What the table holds is the minimum optical phonon frequency, density and maximum zone-centre phonon frequency without LO shift of 12 crystals that contain oxygen, and every value comes from a PET-OMAD-S calculation run in UPET.

```
crystal   structure  min. optical phonon at Γ (cm⁻¹)  density (g/cm³)  max. phonon at Γ, no LO shift (cm⁻¹)
TiSiO4        F-43m                            29.23            1.884                                1056.9
ScVO4          Cmcm                           128.90            3.422                                 920.9
MoTeO6       P6/mmm                          -307.83            4.354                                 920.8
LaClO        P4/nmm                            56.62            5.357                                 386.7
RbLaO2         R-3m                            74.34            5.542                                 393.4
LaAgO2         R-3m                            82.83            6.133                                 556.9
LaNbO4        P-4m2                          -178.04            6.489                                 608.8
LuNbO4     I4_1/amd                           -68.03            6.511                                 860.6
HfMoN2O2       C2/m                          -116.95            6.772                                 928.5
SrW2O6        P-31m                          -123.16            7.285                                 635.2
OsO3      ReO3 type                           323.72            7.635                                 722.8
WO2        P4_2/mnm                           143.09           10.882                                 736.3
```

There is no obvious connection in this table between the density of a crystal and its minimum optical phonon frequency. So look at the table of phonon frequencies here. Whenever you see a negative number, read it as an imaginary frequency. That tells us the structure isn't stable in this form.